**Results for crystals of space group Imm2: band gaps**

Below are calculated values of the band gaps for 9 crystals of space group Imm2. The method is LDA, and the program is Quantum ESPRESSO. The structures used here come from an earlier relaxation with PBE. The mean atomic mass in the table was not calculated. It is taken from the formula.

```
crystal    mean atomic mass (u)  band gap (eV)
AlGa2N3                   34.74          2.290
ScAlInN3                  38.13          1.782
AlGa2P3                   43.23          1.526
Al2GaP3                   36.10          1.508
AlGa2As3                  65.20          0.451
TaNbN2                    75.47          0.000
CoPtRuSi6                 58.18          0.000
CoPdRuSi6                 48.33          0.000
AlGa2Sb3                  88.62          0.000
```

The table shows an inverse link. A higher mean atomic mass mostly comes with a smaller band gap. Compare AlGa2As3 with CoPdRuSi6. The mean atomic mass is higher for AlGa2As3 (65.20 u) than for CoPdRuSi6 (48.33 u). Still, the band gap of AlGa2As3 is larger, at 0.451 eV against 0.000 eV. The 6 crystals that contain aluminium have a mean band gap of 1.260 eV. For the others, the mean is 0.000 eV.